For 8 crystals that contain barium, we calculated the band gap and effective hole mass with LAK, using VASP 6.6.1, and the results are collected in the table below. Before these calculations, the structures had been relaxed with PBE. The mean atomic mass listed here is fixed by the formula and is therefore not an outcome of the calculations.

```
crystal      structure  band gap (eV)  mean atomic mass (u)  hole mass (mₑ)
Ba2Hf2N3Cl3      P-4m2           0.66                 78.00            0.63
Ba2Hf2H3N3       P-4m2           1.90                 67.67            0.75
Ba3HfTi2O9        P4mm           2.23                 55.35            1.24
Ba3Ti2SnO9      P4/mmm           2.25                 51.36            1.25
BaMgSe2           R-3m           2.36                 79.89            0.43
BaHfAl2O6       P4/mmm           2.52                 46.58            2.22
BaTiSnPbO6        Aem2           3.41                 60.71            1.27
Ba3SrNb2O9    P6_3/mmc           3.95                 55.29            2.51
```

- Among these crystals, Ba3SrNb2O9 has the largest effective hole mass at 2.51 mₑ, while BaMgSe2 has the smallest at 0.43 mₑ.
- There is a broad tendency for the mean atomic mass to be lower in crystals whose effective hole mass is larger.
- Compare BaTiSnPbO6 with Ba3HfTi2O9. The effective hole mass is larger for BaTiSnPbO6 (1.27 mₑ against 1.24 mₑ), but the mean atomic mass of BaTiSnPbO6 is higher (60.71 u against 55.35 u).
- For the 5 crystals that contain oxygen, the mean effective hole mass comes to 1.70 mₑ, against 0.60 mₑ for all others.